Results for crystals of four elements: elastic constant C11 and formation energy

Using the unnamed code at the PBE+D3(BJ) level, we obtain the elastic constant C11 and formation energy of 13 crystals of four elements, listed in the table.

```
crystal      structure  C11 (GPa)  formation energy (eV/atom)
AlBPN            P-6m2     442.98                      -0.440
WMoS2O2          P-6m2     342.09                      -1.286
NbWMo2S8         P-6m2     221.68                      -1.030
Mo2TeSeS2          R3m     195.98                      -0.710
TaMoSe2S2        P-6m2     192.39                      -0.937
NbMoSe2S2         P3m1     180.85                      -0.916
Nb2W2Se7S         P3m1     173.40                      -0.734
ReMoSe2S2         P3m1     164.45                      -0.548
Nb2Mo2TeSe7       P3m1     157.20                      -0.700
ZrTiTe2N           R3m     149.99                      -1.093
NbSnSe2S2         P3m1     129.47                      -0.656
Ga4TeSeS2         P3m1      92.68                      -0.537
ZnCd3Br2Cl6       P3m1      52.14                      -1.154
```

The formation energy is highest for AlBPN, at -0.440 eV/atom, and lowest for WMoS2O2, at -1.286 eV/atom. For these crystals, knowing the formation energy tells us little about the elastic constant C11. The 8 crystals that contain selenium have a mean formation energy of -0.717 eV/atom, and the others have one of -1.001 eV/atom.